### Heat capacity at 300 K, elastic constant C12 and Young's modulus of crystals of space group I4_1md

All values in the table are calculated results: the heat capacity at 300 K, elastic constant C12 and Young's modulus of 8 crystals of space group I4_1md, obtained with PBEsol in VASP.

| crystal | isobaric heat capacity at 300 K (J/(K·mol of atoms)) | C12 (GPa) | Young's modulus (GPa) |
|---|---|---|---|
| YAlGe | 23.4 | 59.09 | 128 |
| LaAlGe | 23.8 | 55.34 | 129 |
| LaAlSi | 22.7 | 58.02 | 144 |
| WAs | 23.9 | 199.40 | 230 |
| MoAs | 23.6 | 171.20 | 237 |
| MoP | 21.8 | 180.77 | 310 |
| WP | 22.0 | 206.00 | 320 |
| TaN | 18.7 | 174.66 | 649 |

- In general, the Young's modulus goes down as the heat capacity at 300 K goes up, although not in every case.
- This does not hold for WAs and YAlGe, though: the heat capacity at 300 K of WAs is higher (23.9 J/(K·mol of atoms) compared with 23.4 J/(K·mol of atoms)), yet its Young's modulus is higher than that of YAlGe (230 GPa compared with 128 GPa).
- Of all the crystals in the table, WAs has the highest heat capacity at 300 K (23.9 J/(K·mol of atoms)) and TaN the lowest (18.7 J/(K·mol of atoms)).